**Density and bulk modulus of crystals of space group P6_3/mmc**

This table summarizes calculated values of density and bulk modulus for 11 crystals of space group P6_3/mmc. Each value comes from PBEsol, as implemented in Quantum ESPRESSO.

```
crystal,density (g/cm³),bulk modulus (GPa)
ZrOs2,15.864,284
AlW2N,13.414,271
Pd,12.074,205
Ag3As,9.077,98
CaMoN2,6.193,238
NaNbSe2,5.696,68
NaNbO2,5.561,154
NaNbS2,4.274,83
ScAl3C3,3.344,174
BaNa2,2.323,9
MgCl2,2.060,37
```

On the whole, the density is higher where the bulk modulus is higher, although the trend is not strict. Among the departures from this tendency is ScAl3C3. Its bulk modulus of 174 GPa exceeds the 68 GPa of NaNbSe2, whereas its density (3.344 g/cm³) is lower than the 5.696 g/cm³ found for NaNbSe2. The series NaNbO2 154 GPa, NaNbS2 83 GPa, NaNbSe2 68 GPa shows the bulk modulus falling at every step as one element descends its group.